### Maximum atomic spin moment and maximum gap near the Fermi level across point defects in crystals that contain oxygen

I ran MS0 calculations in VASP 6.6.1 for 14 point defects in crystals that contain oxygen. The table gives their maximum atomic spin moment and maximum gap near the Fermi level. The structures were not relaxed with the method used here. That step was done with r2SCAN.

\begin{tabular}{lrrrr}
\hline
crystal & crystal structure & defect & max. spin moment of an atom (μB) & max. gap near the Fermi level (eV) \\
\hline
Sr3V2O8 & R-3m & Lu-doped, cell of 26 atoms & 0.941 & 3.23 \\
LaAlO3 & R-3c & Ti-doped, cell of 40 atoms & 0.931 & 2.32 \\
In2Si2O7 & C2/m & Ti-doped, cell of 44 atoms & 0.898 & 2.98 \\
LiNbO3 & R3c & 12.5\% K & 0.728 & 1.69 \\
Cd2SnO4 & Pbam & Ag-doped, cell of 28 atoms & 0.432 & 0.61 \\
SrTiO3 & I4/mcm & As-doped, cell of 40 atoms & 0.366 & 0.78 \\
Mg6NiO8 & Fm-3m & Mg vacancy, cell of 29 atoms & 0.332 & 1.46 \\
Ta2O5 & Cmmm & 12.5\% Pd & 0.297 & 1.13 \\
MgSiO3 & C2/c & Sb-doped, cell of 60 atoms & 0.220 & 2.69 \\
BiSeO & I4/mmm & P-doped, cell of 30 atoms & 0.158 & 0.35 \\
NbInO4 & P2/c & Zn-doped, cell of 24 atoms & 0.138 & 3.58 \\
KNbO3 & Amm2 & Ge-doped, cell of 40 atoms & 0.136 & 2.25 \\
ZrSiO4 & I4\_1/a & Ga-doped, cell of 60 atoms & 0.074 & 4.70 \\
Cd6SnO8 & Fm-3m & O interstitial, cell of 31 atoms & 0.000 & 0.24 \\
\hline
\end{tabular}

The largest maximum atomic spin moment belongs to Lu-doped Sr3V2O8, with 0.941 μB. The smallest belongs to the O interstitial in Cd6SnO8, with 0.000 μB. Knowing the maximum gap near the Fermi level of a crystal here tells you little about its maximum atomic spin moment.